**Data: transverse speed of sound, Young's modulus, elastic constant C12 and mean nearest-neighbour distance of crystals of space group I4/mcm**

Below are transverse speed of sound, Young's modulus, elastic constant C12 and mean nearest-neighbour distance for 15 crystals of space group I4/mcm. The values were computed with PET-OMat-S, using UPET.

```
crystal,transverse speed of sound (km/s),Young's modulus (GPa),C12 (GPa),mean nearest-neighbour distance (Å)
CrFe4SiB2,4.11,292.6,125.11,2.12
Fe5GeB2,3.51,239.2,131.10,2.11
Mn2P,3.20,182.2,83.09,2.31
Fe5SnB2,3.12,190.9,101.62,2.13
CoGe2,2.89,169.5,72.26,2.52
Al2Pt,1.93,87.8,142.33,2.64
In2Ni,1.59,56.5,61.42,2.73
Th2Zn,1.53,67.6,57.51,3.06
In2Pt,1.49,67.9,72.98,2.86
Th2Ag,1.26,49.4,74.26,3.12
KPb2Br5,1.18,18.6,15.83,3.05
Tl2Pt,1.11,47.9,48.62,2.95
InTlTe2,1.06,20.3,15.23,3.06
TlSe,1.00,20.4,13.28,2.93
PtPb2,0.96,35.8,59.16,2.99
```

Young's modulus ranges from 18.6 GPa for KPb2Br5 to 292.6 GPa for CrFe4SiB2. As a tendency, transverse speed of sound is higher in crystals whose Young's modulus is higher. Compare PtPb2 and KPb2Br5: Young's modulus 35.8 GPa against 18.6 GPa, transverse speed of sound 0.96 km/s against 1.18 km/s. Here the higher Young's modulus comes with a transverse speed of sound that is lower.